Calculated with PBEsol in the unnamed plane-wave code, the elastic constant C33 and Debye temperature of 8 crystals that contain cadmium are set out below.

\begin{tabular}{lrrr}
\hline
crystal & structure & C33 (GPa) & elastic Debye temperature (K) \\
\hline
CdAu2SiTe4 & I-42m & 64.4 & 162 \\
Cd3Te2Se & I-4m2 & 54.7 & 166 \\
Cd6Se5S & P3m1 & 84.3 & 185 \\
Ga4CdBi4S & R3m & 83.3 & 190 \\
AlCd2AgSe4 & I-42m & 67.0 & 200 \\
Y4CdAgHg2 & R-3m & 128.9 & 217 \\
BaCd2P2 & P-3m1 & 99.9 & 281 \\
Zn2CdO3 & P6\_3mc & 210.8 & 308 \\
\hline
\end{tabular}

Crystals with a higher elastic constant C33 tend to have a higher Debye temperature as well. One departure from the tendency involves Cd6Se5S and AlCd2AgSe4. Although Cd6Se5S has the higher elastic constant C33 of the two, at 84.3 GPa against 67.0 GPa, its Debye temperature of 185 K is lower than the 200 K of AlCd2AgSe4.

At 210.8 GPa, the elastic constant C33 of Zn2CdO3 is the highest in the table. The elastic constant C33 of Cd3Te2Se, at 54.7 GPa, is the lowest. For the 3 crystals that contain selenium, the elastic constant C33 averages 68.7 GPa. The remaining entries average 117.5 GPa.